## Table of mean nearest-neighbour distance and formation energy for crystals that contain copper

The values below were calculated, not measured. They cover mean nearest-neighbour distance and formation energy for 17 crystals that contain copper and were obtained with r2SCAN in VASP.

```
crystal       structure  mean nearest-neighbour distance (Å)  formation energy (eV/atom)
Ba3SrCu4O8           Cm                                2.061                     −1.8890
CuSiO3              R3c                                1.810                     −1.8270
ScInCu2S4        P222_1                                2.350                     −0.9969
CaCuAs            P-62m                                2.733                     −0.8432
Al5CoNi3Cu         P4mm                                2.476                     −0.5873
ZnCdCu4Sn2S8         C2                                2.333                     −0.5523
Cu3AgCl4          P-43m                                2.361                     −0.5454
Ta2CuAgS6          Cmmm                                2.462                     −0.5113
Al2Cu5Rh           R-3m                                2.464                     −0.2519
Al6Cu2Ru         I4/mmm                                2.492                     −0.2513
Ni3Cu3Si2          Pmm2                                2.454                     −0.2358
Cu2AgPSe4         I-42m                                2.347                     −0.1976
AlCuAg             P3m1                                2.612                     −0.0069
Cu3Sn          P6_3/mmc                                2.613                      0.0252
Cu2AuSn          P4/mmm                                2.779                      0.0368
Cu2SnBi           P-6m2                                2.628                      0.0864
Al2Ni2CuAg5          Pm                                2.632                      0.1381
```

The mean nearest-neighbour distance ranged from 1.810 Å for CuSiO3 to 2.779 Å for Cu2AuSn. A tendency showed between mean nearest-neighbour distance and formation energy: the two mostly rose together. CaCuAs and Cu2AgPSe4 did not fit the tendency. CaCuAs had the larger mean nearest-neighbour distance, 2.733 Å against 2.347 Å, and still the lower formation energy, −0.8432 eV/atom against −0.1976 eV/atom.